Results for crystals of two elements: elastic constant C44, minimum optical phonon frequency and elastic constant C11

The following 12 crystals of two elements are shown with elastic constant C44, minimum optical phonon frequency and elastic constant C11. The calculations used SevenNet-0 and were run in SevenNet 0.13.0.

| crystal | structure | C44 (GPa) | min. optical phonon at Γ (cm⁻¹) | C11 (GPa) |
|---|---|---|---|---|
| Ti2V | P-6m2 | 11.1 | -93.7 | 151.7 |
| Co2Mo | cubic Laves | 76.8 | 40.3 | 329.9 |
| Co5Cu | P-6m2 | 29.9 | 41.6 | 307.1 |
| Hf2P | P-62m | 67.0 | 52.1 | 202.8 |
| Co2Rh | P-3m1 | 58.2 | 55.6 | 380.8 |
| Cd4Ag5 | I4/mmm | 14.9 | 59.0 | 90.3 |
| Co2Ni | CdI2 type | 58.8 | 113.2 | 295.3 |
| Ga2O3 | R-3c | 61.2 | 135.9 | 340.3 |
| TiAl3 | Cu3Au type | 6.3 | 177.2 | 121.2 |
| Li3Cu | Cu3Au type | 9.8 | 189.0 | 35.9 |
| TiAl | P4/mmm | 40.6 | 210.7 | 134.4 |
| SiO2 | rutile | 214.9 | 251.4 | 443.5 |

No clear link between minimum optical phonon frequency and elastic constant C11 appears in these data. At 251.4 cm⁻¹, the minimum optical phonon frequency of SiO2 is the highest here. The minimum optical phonon frequency of Ti2V, -93.7 cm⁻¹, is the lowest.

The table lists imaginary frequencies as negative numbers. Where one appears, the structure is not stable in this form.